## Band gaps of crystals that contain fluorine

For 9 crystals that contain fluorine, the band gaps were calculated with r2SCAN. The calculations were run in VASP, and the results are collected in the table below. The crystal structures had been relaxed with PBEsol before these calculations. Unlike the other columns, the mean atomic mass comes from the formula alone.

```
crystal           band gap (eV)  mean atomic mass (u)
CaClF (P4/nmm)             6.28                 31.51
As4N3F3 (C2/m)             0.56                 39.87
Gd2CF2 (P-3m1)             0.88                 72.90
InSbOF5 (C2/m)             0.63                 43.45
AlCdS2F (P4/mmm)           0.00                 44.50
La3Si2F (P-4m2)            0.00                 81.98
AgBiF4 (Pmn2_1)            2.51                 65.47
CsGeI2F (Pm)               1.11                 95.67
MnPbAsF (P4/nmm)           0.50                 89.01
```

The mean atomic mass and the band gap appear to vary independently of each other within this set. These calculations say nothing about whether every crystal listed can be made. Some of the crystals exist only on paper.